# Point defects in crystals that contain tellurium: change in volume per atom and distance to the site's neighbours

The table lists change in volume per atom and distance to the site's neighbours for 9 point defects in crystals that contain tellurium. All values were calculated with PBEsol in SIESTA.

```
crystal   crystal structure                      defect  change in volume (%)  mean distance to neighbours (Å)
Zn2TeS                 P3m1                      25% Al                  3.94                            2.757
Cd2TeSe               P-4m2  Cl-doped, cell of 32 atoms                  1.10                            2.817
Sn2TeS3                Ima2                    16.7% Cl                  1.37                            2.807
HgTe            zinc blende  Zr-doped, cell of 32 atoms                  0.64                            2.816
ZnCdTe2                 R3m                    14.3% Mn                  0.18                            2.716
CdTe                 P3_121  Se-doped, cell of 24 atoms                 -1.67                            2.695
Li3SbTe4              P-43m   P-doped, cell of 32 atoms                 -4.88                            2.564
ZnCd2Te3               P3m1  Ga-doped, cell of 24 atoms                  0.22                            2.774
MgHg4Te5              I-4m2                      10% Sb                 -0.54                            2.769
```

For Zn2TeS with 25% Al the change in volume per atom is 3.94 %, the largest value here. For P-doped Li3SbTe4 it is -4.88 %, the smallest value. Where the distance to the site's neighbours is larger, the change in volume per atom is mostly larger too. Compare Zr-doped HgTe with Zn2TeS with 25% Al. The distance to the site's neighbours is 2.816 Å for Zr-doped HgTe and 2.757 Å for Zn2TeS with 25% Al. The change in volume per atom is 0.64 % for Zr-doped HgTe and 3.94 % for Zn2TeS with 25% Al, so Zr-doped HgTe has the smaller change in volume per atom despite its larger distance to the site's neighbours. Mean change in volume per atom: 1.45 % for the 3 crystals that contain zinc, -0.66 % for the rest.